Below are the change in volume per atom, distance to the site's neighbours and density of states near the Fermi level of 19 point defects in crystals that contain silicon. None of these numbers comes from experiment. They were all calculated in VASP 6.6.1 at the PBE level.

| crystal | crystal structure | defect | change in volume (%) | mean distance to neighbours (Å) | DOS within 0.4 eV of the Fermi level (states/eV per atom) |
|---|---|---|---|---|---|
| NbSi3C4 | P3m1 | B-doped, cell of 32 atoms | 0.93 | 1.993 | 0.23 |
| Mo2Si3C5 | R3m | In-doped, cell of 40 atoms | 2.09 | 2.158 | 0.34 |
| Si5Ge3C2 | R3m | Al-doped, cell of 30 atoms | 0.26 | 2.377 | 0.16 |
| Co2NiSi6 | P-3m1 | Ga-doped, cell of 36 atoms | 0.83 | 2.408 | 0.28 |
| NiSi2 | fluorite | Ge-doped, cell of 24 atoms | 1.12 | 2.410 | 0.30 |
| Ni4SiGe3 | Pm | 16.7% Al | -0.49 | 2.455 | 0.31 |
| CaAlSi | P-6m2 | Ge-doped, cell of 24 atoms | 0.40 | 2.458 | 0.36 |
| Si7C | R3 | As-doped, cell of 32 atoms | 3.44 | 2.458 | 0.20 |
| Ta3NbSi4C8 | P3m1 | 25% Sb | 10.16 | 2.476 | 0.27 |
| Si2Ge3Sn | P3m1 | Ga-doped, cell of 24 atoms | 0.12 | 2.476 | 0.12 |
| NiPt4Si5 | P3m1 | 20% Al | 0.36 | 2.534 | 0.37 |
| PtIrSi2 | P2_1/m | 25% Ga | 1.93 | 2.562 | 0.25 |
| CoNiSi4 | R-3m | As-doped, cell of 24 atoms | 1.77 | 2.589 | 0.23 |
| TiNiPt2Si4 | Pm | 12.5% Al | 0.75 | 2.602 | 0.49 |
| Ti2NbVSi8 | Pmm2 | 12.5% Ge | 1.74 | 2.650 | 0.46 |
| W2MoSi6 | C2/m | Al-doped, cell of 27 atoms | 0.56 | 2.652 | 0.17 |
| Ni8Si3Ge | Pm | 12.5% Au | 6.83 | 2.722 | 0.45 |
| TiPdSi2 | P2_1/m | 25% Sn | 8.12 | 2.904 | 0.55 |
| TaAlSiC | R3m | Ge-doped, cell of 28 atoms | 0.56 | 2.931 | 0.28 |

Start with the extremes. Ta3NbSi4C8 with 25% Sb has the largest change in volume per atom in the table, at 10.16 %. Ni4SiGe3 with 16.7% Al has the smallest, at -0.49 %. In this table, knowing the change in volume per atom of a crystal tells you little about its density of states near the Fermi level. The two are not clearly linked.